# Crystals that contain nickel: mean nearest-neighbour distance and bulk modulus

Calculations with SevenNet-l3i5 in SevenNet gave the mean nearest-neighbour distance and bulk modulus of 15 crystals that contain nickel. The table shows the results. Unlike the other columns, the mean atomic mass is not computed. It is fixed by the formula.

\begin{tabular}{lrrr}
\hline
crystal & mean nearest-neighbour distance (Å) & bulk modulus (GPa) & mean atomic mass (u) \\
\hline
AlCoNiRe (P4mm) & 2.492 & 272 & 83 \\
Ni2Pt3Ir5 (Cm) & 2.648 & 236 & 166 \\
CoNi2Ru (Cc) & 2.479 & 233 & 69 \\
Al3NiRhRu (P4mm) & 2.565 & 198 & 57 \\
Co3NiCu4 (Pm) & 2.479 & 198 & 61 \\
TiCo2NiSi2 (Pmn2\_1) & 2.332 & 186 & 47 \\
MnFeNi2 (P-6m2) & 2.443 & 183 & 57 \\
Ni3Pd3Si2Ge (P-6) & 2.401 & 178 & 69 \\
MnAl4NiRu2 (Cmmm) & 2.560 & 164 & 53 \\
NiPdSi2 (P2\_1/m) & 2.332 & 156 & 55 \\
HfNiSi2 (Pmn2\_1) & 2.472 & 151 & 73 \\
Mn2ZnNi4Si (R-3m) & 2.420 & 146 & 55 \\
NiPdPt2Ge4 (Pm) & 2.467 & 130 & 106 \\
NiF2 (P4\_2/mnm) & 2.025 & 118 & 32 \\
Ni3Se2S (P3m1) & 2.232 & 70 & 61 \\
\hline
\end{tabular}

AlCoNiRe has the highest bulk modulus in the table, 272 GPa. Ni3Se2S has the lowest, 70 GPa. The bulk modulus and the mean nearest-neighbour distance tend to rise together. A higher bulk modulus usually goes with a larger mean nearest-neighbour distance. TiCo2NiSi2 and HfNiSi2 break the pattern. The bulk modulus is 186 GPa for TiCo2NiSi2 and 151 GPa for HfNiSi2. The mean nearest-neighbour distance is 2.332 Å for TiCo2NiSi2 and 2.472 Å for HfNiSi2, so that of TiCo2NiSi2 is smaller. We can split the table in two. The 4 crystals that contain cobalt average 222 GPa in bulk modulus. The others average 157 GPa.